Calculations with r2SCAN in the unnamed code supplied the gap between filled and empty levels and maximum shift of a host atom of the 9 point defects in crystals that contain titanium shown in the table.

```
crystal     crystal structure                                                     defect  gap between filled and empty levels (eV)  max. shift of a host atom (Å)
TiSi2O6                  C222                 O vacancy (next to 2 Si), cell of 35 atoms                                       4.0                            0.4
Hf3Ti3N4O6               Amm2  Hf-on-Ti antisite (next to 3 N and 3 O), cell of 48 atoms                                       2.3                            0.1
PbTiO3                   P4mm                        Pb-on-Ti antisite, cell of 30 atoms                                       1.9                            0.3
Hf2TiVO8                   Cm                 Hf vacancy (site 1 of 2), cell of 35 atoms                                       1.9                            0.4
Mg2TiGeO6                  R3                          Ge interstitial, cell of 41 atoms                                       1.8                            0.6
Ba2TiSnO6                Amm2        O vacancy (next to 1 Sn and 1 Ti), cell of 39 atoms                                       1.7                            0.3
ZrHfTi2O8                  Cm                 Ti vacancy (site 1 of 2), cell of 35 atoms                                       0.7                            0.5
TiFe4Si3               P4/mmm                        Si-on-Ti antisite, cell of 32 atoms                                       0.1                            0.0
BaSr2Ti3O9              P-3m1                 Ti vacancy (site 1 of 2), cell of 29 atoms                                       0.0                            0.3
```

The table shows no clear relation between the maximum shift of a host atom and the gap between filled and empty levels. Of all entries, the largest maximum shift of a host atom belongs to the Ge interstitial in Mg2TiGeO6 (0.6 Å) and the smallest maximum shift of a host atom to the Si-on-Ti antisite in TiFe4Si3 (0.0 Å).